Band gaps of crystals of space group Cm that contain nitrogen

The following table contains calculated values: the band gaps of 13 crystals of space group Cm that contain nitrogen, obtained with PBE in GPAW 26.7.0. The crystal structures had been relaxed with PBEsol before these calculations. Of the quantities listed, only the mean atomic mass is obtained from the formula rather than from the calculations.

```
crystal      mean atomic mass (u)  band gap (eV)
Al2In2AsN3                     50            0.0
Ga3AsPN                        55            0.0
Ga2In2AsN3                     61            0.0
ZrSiGeN4                       35            0.2
AlGaIn4N6                      53            0.4
AlIn3N4                        53            0.4
Y2Sc2AlN5                      36            0.5
YSc2GaN4                       38            0.6
AlGa2In3N6                     50            0.7
Al2AsN                         36            1.3
AlGa4InN6                      42            1.5
Sc3AlGaBN6                     27            2.0
Sc2Al3Ga2N7                    29            2.1
```

Averaged over the 4 crystals that contain scandium, the band gap is 1.3 eV. For the remaining crystals the mean is 0.5 eV. In general, a larger band gap goes together with a lower mean atomic mass. AlGa2In3N6 and ZrSiGeN4 form an exception: with band gap values of 0.7 eV and 0.2 eV, the mean atomic mass of AlGa2In3N6 (50 u) is higher than that of ZrSiGeN4 (35 u).